Point defects in crystals that contain nitrogen and their calculated maximum atomic spin moment and change in volume per atom

Using the unnamed code with PBEsol, we computed the maximum atomic spin moment and change in volume per atom of 6 point defects in crystals that contain nitrogen, and the table reports the results.

```
crystal    crystal structure                      defect  max. spin moment of an atom (μB)  change in volume (%)
AlN                 wurtzite  Cd-doped, cell of 72 atoms                             0.142                   1.3
MgCN2                   R-3m  In-doped, cell of 64 atoms                             0.234                   1.8
ZrZnN2                  P3m1  Si-doped, cell of 36 atoms                             0.240                   2.8
ScInN2                Pmn2_1   C-doped, cell of 32 atoms                             0.465                   0.8
FeAg3C6N6              P-31m   P-doped, cell of 32 atoms                             0.641                   0.8
Sr3MnN3               P6_3/m   S-doped, cell of 28 atoms                             1.243                   3.9
```

No systematic connection between the change in volume per atom and the maximum atomic spin moment is apparent in these results.